# Computed values of maximum atomic spin moment and volume per atom for crystals of space group R3m

Calculations with r2SCAN in the unnamed plane-wave code yield the maximum atomic spin moment and volume per atom of 17 crystals of space group R3m, which the table collects.

```
crystal         max. spin moment of an atom (μB)  volume per atom (Å³)
MnCd4Te4Se                                   4.6                  33.3
MnZn4Se5                                     4.3                  23.3
Al4CoAs4Se                                   2.4                  22.7
MnAg4Sn                                      4.7                  19.2
Cs4NaLiCo2F12                                3.1                  16.4
ZrVSiC                                       0.6                  13.9
MnCu4Sn                                      4.3                  13.8
HfVSiC                                       0.7                  13.6
Ni4PdPt2                                     1.1                  13.0
MnFe2Co2NiPdPt                               3.7                  12.9
Fe3PO7                                       3.9                  11.8
Co3Ni3Pd                                     2.0                  11.4
Fe4CoNi3                                     2.9                  11.3
CoNi3Cu4                                     1.9                  11.0
CoNi2Cu2                                     2.0                  10.9
FeCo3Ni3                                     2.8                  10.8
GdB3C3                                       6.9                  10.0
```

No tendency connects the maximum atomic spin moment with the volume per atom among these crystals. Taking the 5 crystals that contain manganese as a group, their mean maximum atomic spin moment is 4.3 μB, against 2.5 μB for all others. The maximum atomic spin moment ranges from 0.6 μB for ZrVSiC to 6.9 μB for GdB3C3.